### Table of volume per atom and density for crystals that contain iodine

The table below gives calculated volume per atom and density for 18 crystals that contain iodine, obtained with PBE as implemented in VASP. The mean atomic mass is not a calculated result. It follows directly from the chemical formula.

| crystal | volume per atom (Å³) | mean atomic mass (u) | density (g/cm³) |
|---|---|---|---|
| Ta4TeI (F-43m) | 21.55 | 163.05 | 12.56 |
| BaHgI4 (P4mm) | 49.39 | 140.92 | 4.74 |
| TaI3 (ReO3 type) | 43.73 | 140.41 | 5.33 |
| SbI2 (I4/mmm) | 34.91 | 125.19 | 5.95 |
| Sn2I (rutile) | 40.81 | 121.44 | 4.94 |
| Ag2I3 (Pm-3m) | 37.23 | 119.29 | 5.32 |
| AgSn2SeI3 (P-6m2) | 47.22 | 114.99 | 4.04 |
| KPrI4 (P6/mmm) | 52.37 | 114.60 | 3.63 |
| GeI (R-3m) | 31.37 | 99.77 | 5.28 |
| Y4I (I4/mmm) | 33.94 | 96.50 | 4.72 |
| Ge3I (Amm2) | 28.44 | 86.20 | 5.03 |
| K3SbI (Pm-3m) | 54.07 | 73.19 | 2.25 |
| Ca2I (cubic Laves) | 42.49 | 69.02 | 2.70 |
| Ca2I (antifluorite) | 40.43 | 69.02 | 2.83 |
| Mg2I (R-3m) | 29.59 | 58.50 | 3.28 |
| Na2I (I4/mmm) | 36.71 | 57.63 | 2.61 |
| Al3Si2I (P321) | 34.99 | 44.00 | 2.09 |
| Si6I (Pm-3m) | 27.66 | 42.20 | 2.53 |

Of the crystals listed, Al3Si2I has the lowest density (2.09 g/cm³) and Ta4TeI the highest (12.56 g/cm³). Crystals with a higher mean atomic mass generally also have a higher density, although the pattern is not without exceptions.

BaHgI4 and Ag2I3 go against this tendency. The mean atomic mass of BaHgI4 is higher (140.92 u compared with 119.29 u), but its density, at 4.74 g/cm³, is lower than the 5.32 g/cm³ of Ag2I3. The volume per atom of BaHgI4 is 49.39 Å³, compared with 37.23 Å³ for Ag2I3. That difference outweighs the heavier atoms of BaHgI4, which is why BaHgI4 ends up the less dense of the two.